Data brief on crystals that contain nitrogen: band gaps

This brief covers 19 crystals that contain nitrogen. The band gaps in the table come from my HSE06 calculations in VASP. All calculations start from structures relaxed with PBE. I took the mean atomic mass from the formula, not from the calculations.

```
crystal             mean atomic mass (u)  band gap (eV)
Ga2SbN (P3m1)                       68.8          0.000
YGaN2 (P3m1)                        46.7          1.918
AlGaPN (P3m1)                       35.4          0.000
AlIn2N3 (P3m1)                      49.8          1.020
ScAlGa6In4N12 (Cm)                  46.6          1.714
ZrHfTaN3 (P-3m1)                    82.1          0.000
NbN (rock salt)                     53.5          0.000
Ta5NbN6 (P-6)                       90.1          0.000
KH2N (P2_1/m)                       13.8          3.417
Al2GaInN4 (P3m1)                    36.8          2.326
AlGa3In2N6 (Pm)                     45.8          1.668
Mn6Cd2CN (P4/mmm)                   58.0          0.000
GeSn5N8 (I-4)                       55.6          1.266
YGaBN3 (P3m1)                       35.2          2.256
Li7Cu2N3 (R-3m)                     18.1          1.178
ScGaInN3 (P-3m1)                    45.3          2.088
Zn2GeSnN4 (Pc)                      47.3          1.903
Mn6Zn2CN (P4/mmm)                   48.6          0.000
ScGaIn2N4 (P3m1)                    50.0          1.813
```

As a rule, the band gap is smaller where the mean atomic mass is higher, with some exceptions. ScGaIn2N4 and AlGaPN do not fit the tendency. With 50.0 u against 35.4 u, ScGaIn2N4 has the higher mean atomic mass, while its band gap of 1.813 eV is larger than the 0.000 eV of AlGaPN. The mean atomic mass hardly differs between AlGaPN (35.4 u) and YGaBN3 (35.2 u), while the band gap does, at 0.000 eV against 2.256 eV.